The table below lists the change in volume per atom and distance to the site's neighbours of 8 point defects in crystals that contain indium, all calculated with PBEsol in the unnamed code.

```
crystal     crystal structure                      defect  change in volume (%)  mean distance to neighbours (Å)
InCuTe2                 I-42d  Br-doped, cell of 32 atoms                 0.489                             2.75
AgInTe2                 P-4m2  Si-doped, cell of 32 atoms                −1.118                             2.60
Ga2In6As7P                 Pm  Ge-doped, cell of 32 atoms                −0.052                             2.59
Li2In2SeS3                 C2                     8.33% P                 0.475                             2.54
CuInS2                  I-42d  Li-doped, cell of 32 atoms                 0.745                             2.38
GaIn3Sb4                I-42m   B-doped, cell of 32 atoms                −2.810                             2.34
Sc4InN5                  C2/m   C-doped, cell of 30 atoms                 0.743                             2.27
In2Ni3Se2                R-3m   N-doped, cell of 28 atoms                −2.479                             1.85
```

The largest distance to the site's neighbours belongs to Br-doped InCuTe2, at 2.75 Å. At the other end sits N-doped In2Ni3Se2, whose distance to the site's neighbours of 1.85 Å is the smallest in the table. It is worth checking whether change in volume per atom and distance to the site's neighbours are related. For these crystals, no clear link can be seen.